### Calculated Poisson's ratio, volume per atom and Young's modulus for crystals that contain indium

This file holds Poisson's ratio, volume per atom and Young's modulus for 16 crystals that contain indium. The values come from r2SCAN+D3(BJ)-ATM calculations run in the unnamed plane-wave code.

```
crystal	Poisson's ratio	volume per atom (Å³)	Young's modulus (GPa)
InSe (P-6m2)	0.26	29.7	36.61
AlGaIn4N6 (Cm)	0.31	13.8	187.58
In2SeS (Pmn2_1)	0.23	25.5	48.65
InP (zinc blende)	0.29	25.5	88.77
AlIn2N3 (Cm)	0.30	13.6	192.71
InSe (P6_3/mmc)	0.27	29.9	36.11
GaIn3As3P (Amm2)	0.28	26.0	86.45
In4SbAsP2 (Pmm2)	0.29	28.3	75.65
Al2In2SbAsP2 (Pmm2)	0.28	25.4	91.48
InSe (R3m)	0.26	29.8	36.60
InAs (zinc blende)	0.29	28.2	74.97
In4Bi3Sb (P-43m)	0.31	37.2	44.68
InSb (zinc blende)	0.29	34.7	58.63
InSe (rock salt)	0.38	24.8	42.76
GaIn2N3 (Cm)	0.31	14.0	182.33
In4SbAs3 (P-43m)	0.30	29.8	66.95
```

The highest Young's modulus belongs to AlIn2N3 (192.71 GPa). The lowest Young's modulus belongs to InSe (P6_3/mmc) (36.11 GPa). Crystals with a larger volume per atom mostly have a lower Young's modulus. There are exceptions.

One exception is In4SbAsP2. It has a larger volume per atom than InSe (rock salt) (28.3 Å³ against 24.8 Å³), but its Young's modulus is higher (75.65 GPa against 42.76 GPa). The Young's modulus decreases step by step down the group: InP 88.77 GPa, InAs 74.97 GPa, InSb 58.63 GPa. Whether a crystal can be made is not shown by these calculations. Some entries are known only in theory.